Computed values of distance to the site's neighbours, maximum atomic spin moment and change in volume per atom for phosphorus-doped crystals

For this report I calculated the distance to the site's neighbours, maximum atomic spin moment and change in volume per atom of 9 phosphorus-doped crystals with PBEsol, using Quantum ESPRESSO 7.5, and the results are collected in the table.

```
crystal,crystal structure,defect,mean distance to neighbours (Å),max. spin moment of an atom (μB),change in volume (%)
RbLaTiO4,I4mm,"P-doped, cell of 35 atoms",2.6221,0.48,-2.044
NaO,P-62m,"P-doped, cell of 36 atoms",1.6562,0.16,5.877
NaCrS2,R-3m,"P-doped, −3% biaxial strain in the (0001) plane, cell of 28 atoms",2.3432,2.60,0.459
LiCrO2,R-3m,"P-doped, cell of 28 atoms",2.2841,2.35,5.299
KLaTi2O6,Pmm2,"P-doped, cell of 40 atoms",2.2943,0.29,4.243
TiSi3O8,Immm,"P-doped, cell of 36 atoms",2.2161,0.32,12.968
ZrHfTi2O8,Pm,"P-doped, cell of 24 atoms",2.4776,0.38,-1.986
Zn2CdO3,R3,"P-doped, cell of 24 atoms",2.3185,0.25,4.658
ZrO2,P2_1/c,"P-doped, cell of 24 atoms",2.5293,0.36,1.830
```

- At the top of the range for change in volume per atom is P-doped TiSi3O8 with 12.968 %, and at the bottom is P-doped RbLaTiO4 with −2.044 %.
- Crystals with a larger change in volume per atom mostly have a smaller distance to the site's neighbours, though this is a tendency and not a strict rule.
- I noticed at least one case that does not fit. With 12.968 %, the change in volume per atom of P-doped TiSi3O8 is larger than the 5.877 % of P-doped NaO, but the distance to the site's neighbours of P-doped TiSi3O8 is larger, at 2.2161 Å against 1.6562 Å.